## The Fermi velocity and degree of spin polarisation near the Fermi level of crystals of space group Pmmm that contain nickel from calculation

Listed in the table are the Fermi velocity and degree of spin polarisation near the Fermi level of 9 crystals of space group Pmmm that contain nickel, computed with LDA using the VASP code.

```
crystal   mean Fermi velocity (×10⁵ m/s)  degree of spin polarisation (%)
Co2NiPt                            2.785                            64.23
TaCoNiRu                           2.747                             1.27
FeNi3                              2.593                            52.77
FeNi2Pt                            2.506                            40.51
Ni3Pt                              2.217                            59.64
Ni3Pd                              2.161                            74.65
Fe2CoNi                            2.023                            35.77
Ni3Au                              2.008                            72.30
MnCoNi2                            1.781                             0.18
```

Ni3Pd stands out with the highest degree of spin polarisation near the Fermi level in the table (74.65 %), while the lowest degree of spin polarisation near the Fermi level belongs to MnCoNi2 (0.18 %). The Fermi velocity and the degree of spin polarisation near the Fermi level seem to vary independently in this set of crystals, with no clear pattern linking them. Co2NiPt and TaCoNiRu have nearly the same Fermi velocity, 2.785 ×10⁵ m/s and 2.747 ×10⁵ m/s, but clearly different values of degree of spin polarisation near the Fermi level: 64.23 % and 1.27 %.